This table gives the transverse speed of sound and Drude plasma energy of 10 crystals of space group Cmmm. All values were calculated with PBEsol using VASP 6.6.1.

```
crystal   transverse speed of sound (km/s)  Drude plasma energy (eV)
TiMo3                                3.213                      6.67
NbWSi4                               4.646                      4.21
Al3CuRu2                             3.746                      4.46
NbWMo2                               3.097                      7.30
ZrTi2C                               3.508                      3.95
TiNbMo2                              2.810                      6.74
ZrTi2N                               4.021                      3.56
IrRuO4                               3.288                      3.44
Nb3Cu                                2.390                      6.02
Co2WMo                               3.201                      6.45
```

As a rule, though with some exceptions, I find a lower transverse speed of sound for crystals whose Drude plasma energy is higher. For NbWSi4 and IrRuO4, the trend is reversed: NbWSi4 has the higher Drude plasma energy of the two (4.21 eV and 3.44 eV), but the transverse speed of sound of NbWSi4 (4.646 km/s) is higher than that of IrRuO4 (3.288 km/s). Another exception concerns TiMo3 and Nb3Cu. Although the Drude plasma energy of TiMo3 is higher (6.67 eV compared with 6.02 eV), its transverse speed of sound (3.213 km/s) is higher than that of Nb3Cu (2.390 km/s). Of the crystals in the table, NbWSi4 has the highest transverse speed of sound (4.646 km/s) and Nb3Cu the lowest (2.390 km/s).